### Point defects in crystals that contain oxygen: maximum atomic spin moment and maximum gap near the Fermi level

The table lists the maximum atomic spin moment and maximum gap near the Fermi level of 14 point defects in crystals that contain oxygen, calculated with PBEsol in CP2K 2026.2. These calculations started from structures that had already been relaxed with r2SCAN.

```
crystal    crystal structure                                      defect  max. spin moment of an atom (μB)  max. gap near the Fermi level (eV)
Zn4SiSnO8              F-43m                   P-doped, cell of 56 atoms                               0.6                                0.77
TiO2                I4_1/amd                  Au-doped, cell of 30 atoms                               0.3                                0.93
Na2MoO4               spinel                  Mn-doped, cell of 28 atoms                               4.6                                1.18
YAsO4                 I4_1/a                  Hf-doped, cell of 24 atoms                               0.5                                1.69
Na2SiO3               Cmc2_1                Si vacancy, cell of 35 atoms                               0.9                                2.24
Nb2O5                   C2/c                  Cu-doped, cell of 42 atoms                               0.0                                2.30
Li3PO4                Pmn2_1                   F-doped, cell of 32 atoms                               0.7                                2.32
HfSn3O8                 Cmmm  Sn vacancy (site 2 of 2), cell of 23 atoms                               0.0                                2.46
YNbO4                   C2/c                                     3.12% N                               0.8                                2.48
SiGeO4                C222_1                   N-doped, cell of 24 atoms                               0.9                                2.71
ZrHf2TiO8              P-42m                Hf vacancy, cell of 23 atoms                               0.6                                2.78
BaGeB2O6                 R-3                  Ga-doped, cell of 70 atoms                               0.1                                4.07
YClO                  P4/nmm                 Y vacancy, cell of 23 atoms                               0.6                                4.17
BaAlBO3F2              P-62c                Ba vacancy, cell of 47 atoms                               0.2                                6.29
```

Of all entries, the maximum gap near the Fermi level of the Ba vacancy in BaAlBO3F2 was largest (6.29 eV), and that of P-doped Zn4SiSnO8 was smallest (0.77 eV). No clear relation between maximum atomic spin moment and maximum gap near the Fermi level was seen in this table.